Computed band gap and energy above the bulk across sheets that contain cadmium

Each of the 11 sheets that contain cadmium in the table was calculated with rev-vdW-DF2 in VASP, and the columns give the resulting band gap and energy above the bulk.

<table>
<tr><th>crystal</th><th>form</th><th>band gap (eV)</th><th>energy above the bulk (J/m²)</th></tr>
<tr><td>CdGeSe2</td><td>2 layers</td><td>0.0</td><td>0.38</td></tr>
<tr><td>TiCdNiTe4</td><td>single layer</td><td>0.0</td><td>0.41</td></tr>
<tr><td>CdSiTe2Se</td><td>single layer</td><td>0.0</td><td>0.33</td></tr>
<tr><td>CdFeCl4</td><td>single layer</td><td>0.0</td><td>0.21</td></tr>
<tr><td>CdSn5O6</td><td>2 layers</td><td>0.6</td><td>0.48</td></tr>
<tr><td>CdSnSeS</td><td>2 layers</td><td>0.7</td><td>0.34</td></tr>
<tr><td>CdSnS2</td><td>single layer</td><td>0.9</td><td>0.30</td></tr>
<tr><td>CdI2</td><td>2 layers</td><td>2.3</td><td>0.21</td></tr>
<tr><td>CdSnCl4</td><td>single layer</td><td>3.0</td><td>0.19</td></tr>
<tr><td>Cd3Br4Cl2</td><td>single layer</td><td>3.3</td><td>0.19</td></tr>
<tr><td>CdSiCl6</td><td>2 layers</td><td>3.6</td><td>0.20</td></tr>
</table>

As a tendency, band gap and energy above the bulk move in opposite directions across these crystals. CdSnSeS has a larger band gap than CdFeCl4 (0.7 eV against 0.0 eV), yet its energy above the bulk is higher: 0.34 J/m² against 0.21 J/m². The 4 crystals that contain chlorine have a mean band gap of 2.5 eV, the others a mean of 0.6 eV.